Calculated mean nearest-neighbour distances of crystals of three elements

Using SIESTA at the optB88-vdW level, we obtained the mean nearest-neighbour distances of 18 crystals of three elements, as listed below. Only the mean atomic mass is derived from the formula, not from the calculations.

| crystal | structure | mean atomic mass (u) | mean nearest-neighbour distance (Å) |
|---|---|---|---|
| CoNiCu | Imm2 | 60.4 | 2.48 |
| TiIrSi | P-62m | 89.4 | 2.52 |
| LaIr3Ge2 | P6/mmm | 143.5 | 2.67 |
| Sc4GaN5 | I4/m | 32.0 | 2.23 |
| In2TeSe | Cm | 109.1 | 2.77 |
| Mg3ZnO4 | P4/mmm | 25.3 | 2.12 |
| B3SbN4 | Imm2 | 26.3 | 1.51 |
| AlCuAg | P3m1 | 66.1 | 2.64 |
| AgPO3 | R3m | 37.4 | 1.72 |
| Fe3Co3Ni2 | Pmmm | 57.7 | 2.47 |
| Ge2Sn3C | P3m1 | 85.6 | 2.41 |
| KNbO3 | R-3 | 36.0 | 2.07 |
| Ni2TeS | Cm | 69.3 | 2.25 |
| NbIrSi | Pnma | 104.4 | 2.51 |
| BaCu2O2 | I4_1/amd | 59.3 | 2.01 |
| KCuCl3 | cubic perovskite | 41.8 | 2.63 |
| InCuCl4 | C2/m | 53.4 | 2.56 |
| LiTaO3 | Cmcm | 47.2 | 1.91 |

- There is a clear tendency for the mean atomic mass to be higher in crystals whose mean nearest-neighbour distance is larger.
- For KCuCl3 and Ni2TeS, the trend does not hold: the mean nearest-neighbour distance is 2.63 Å for KCuCl3 and 2.25 Å for Ni2TeS, whereas the mean atomic mass is 41.8 u and 69.3 u, respectively, so the mean atomic mass of KCuCl3 is lower.
- In InCuCl4 and Ge2Sn3C we find one more exception: InCuCl4 has the larger mean nearest-neighbour distance (2.56 Å vs. 2.41 Å), while its mean atomic mass is lower (53.4 u vs. 85.6 u).